## Distance to the site's neighbours, change in volume per atom and maximum gap near the Fermi level for a set of titanium-doped crystals

Below are 20 titanium-doped crystals. Their distance to the site's neighbours, change in volume per atom and maximum gap near the Fermi level come from r2SCAN calculations run in VASP.

| crystal | crystal structure | defect | mean distance to neighbours (Å) | change in volume (%) | max. gap near the Fermi level (eV) |
|---|---|---|---|---|---|
| BiVO4 | I4_1/amd | Ti-doped, cell of 36 atoms | 1.8200 | −0.4 | 2.488 |
| YNbO4 | C2/c | Ti-doped, cell of 24 atoms | 1.8669 | −0.8 | 3.850 |
| Zr3HfO8 | Pmm2 | Ti-doped, cell of 24 atoms | 1.8847 | −0.7 | 3.844 |
| NbInO4 | P2/c | Ti-doped, cell of 24 atoms | 1.9848 | −0.6 | 3.570 |
| SrHfO3 | cubic perovskite | Ti-doped, cell of 40 atoms | 1.9866 | −1.6 | 3.358 |
| ScAlN2 | Cm | Ti-doped, cell of 24 atoms | 2.0177 | −1.5 | 2.803 |
| AlFeBi2O6 | R3 | Ti-doped, cell of 40 atoms | 2.0451 | −2.1 | 1.556 |
| ZrHfO4 | Pc | Ti-doped, cell of 24 atoms | 2.0943 | −2.0 | 3.382 |
| Sc4AlN5 | I4/m | Ti-doped, cell of 30 atoms | 2.1463 | −1.5 | 0.571 |
| YSc5N6 | Pmmm | Ti-doped, cell of 24 atoms | 2.1760 | −1.9 | 0.273 |
| Sc5InN6 | Cmmm | Ti-doped, cell of 24 atoms | 2.1776 | −1.7 | 0.460 |
| VCu3S4 | I-42m | Ti-doped, cell of 32 atoms | 2.2829 | 0.8 | 0.209 |
| YN | rock salt | Ti-doped, cell of 32 atoms | 2.3081 | −2.2 | 0.699 |
| AgGaS2 | I-42d | Ti-doped, cell of 32 atoms | 2.3487 | 0.6 | 1.022 |
| ZnS | P6_3mc | Ti-doped, cell of 36 atoms | 2.4396 | 1.2 | 1.896 |
| MgScSe2I | I-4m2 | Ti-doped, cell of 25 atoms | 2.4869 | −0.9 | 1.135 |
| SnSeS | C2 | Ti-doped, cell of 24 atoms | 2.5724 | −1.7 | 0.639 |
| Cr2CdSe4 | spinel | Ti-doped, cell of 28 atoms | 2.6066 | 0.9 | 0.357 |
| InSb | zinc blende | Ti-doped, cell of 32 atoms | 2.7356 | −0.8 | 0.320 |
| Cs2ZrI6 | Fm-3m | Ti-doped, cell of 36 atoms | 2.7704 | −1.2 | 1.335 |

In this table the distance to the site's neighbours and the change in volume per atom show no clear relation. The mean change in volume per atom is 0.2 % for the 4 crystals that contain sulfur and −1.2 % for those that do not.